# Computed density, maximum atomic spin moment and mean nearest-neighbour distance across crystals that contain hafnium

Using VASP with PBEsol, the density, maximum atomic spin moment and mean nearest-neighbour distance were calculated for 6 crystals that contain hafnium, and the table below gives the values. As for the mean atomic mass, it follows from the formula rather than from the calculations.

| crystal | structure | density (g/cm³) | max. spin moment of an atom (μB) | mean atomic mass (u) | mean nearest-neighbour distance (Å) |
|---|---|---|---|---|---|
| HfTi2NbO8 | Cmm2 | 6.1 | 0.28 | 41 | 1.978 |
| Hf2NbVO8 | Cmm2 | 7.5 | 1.68 | 52 | 1.997 |
| ErZrHf2 | Pmm2 | 11.1 | 2.52 | 154 | 3.132 |
| ZrHf2Cr3N6 | Amm2 | 9.3 | 2.55 | 57 | 2.080 |
| Hf3CrN4 | P4/mmm | 12.3 | 2.57 | 80 | 2.134 |
| KEuHfNbO6 | F-43m | 7.1 | 6.57 | 56 | 2.164 |

The mean nearest-neighbour distance spans from 1.978 Å for HfTi2NbO8 up to 3.132 Å for ErZrHf2. Where the mean nearest-neighbour distance is larger, the mean atomic mass is mostly higher too. Against this trend, KEuHfNbO6 has a larger mean nearest-neighbour distance than ZrHf2Cr3N6 (2.164 Å and 2.080 Å), but a mean atomic mass that is lower, 56 u as opposed to 57 u.